Table of density, mean nearest-neighbour distance and minimum optical phonon frequency for crystals of space group P-6m2 that contain oxygen

This table collects the density, mean nearest-neighbour distance and minimum optical phonon frequency of 20 crystals of space group P-6m2 that contain oxygen. The values come from MACE-MPA-0 calculations carried out in MACE 0.3.16.

| crystal | density (g/cm³) | mean nearest-neighbour distance (Å) | min. optical phonon at Γ (cm⁻¹) |
|---|---|---|---|
| TiSiO4 | 1.857 | 1.67 | −64 |
| SnSiO4 | 2.550 | 1.70 | −133 |
| HfGeO4 | 3.400 | 1.79 | −115 |
| MgIn2SiO6 | 5.301 | 1.93 | 76 |
| Y2AlCoO6 | 4.827 | 1.97 | 79 |
| Al2CdSnO6 | 4.954 | 2.01 | −272 |
| MgCuO2 | 4.448 | 2.03 | 172 |
| In2CuSnO6 | 6.513 | 2.03 | −32 |
| Na2NbCuO4 | 4.017 | 2.05 | −54 |
| Na2LiNbO4 | 3.387 | 2.05 | −80 |
| Sc2TiN2O2 | 3.929 | 2.08 | −159 |
| Na2NbAuO4 | 5.295 | 2.08 | −103 |
| Ru2CO | 9.442 | 2.08 | −28 |
| NbAg2AuO4 | 8.003 | 2.10 | −135 |
| LaScIn2O6 | 5.607 | 2.19 | −163 |
| Ru2SiO | 8.415 | 2.31 | −76 |
| NaCa4AsO3 | 2.417 | 2.38 | −85 |
| Ru2GeO | 9.437 | 2.38 | −75 |
| Na4SrCO | 2.239 | 2.46 | −104 |
| BaCaO2 | 4.878 | 2.57 | 102 |

- The data give no clear trend of minimum optical phonon frequency with density.
- For the 3 entries that contain copper, the mean minimum optical phonon frequency comes to 29 cm⁻¹. For the rest it is −79 cm⁻¹.
- In the series Ru2CO −28 cm⁻¹, Ru2SiO −76 cm⁻¹, Ru2GeO −75 cm⁻¹, only one element changes, moving down its group, but the minimum optical phonon frequency neither rises nor falls throughout.

A negative value in the frequency column marks an imaginary mode. Such a mode means that this form of the structure is not stable.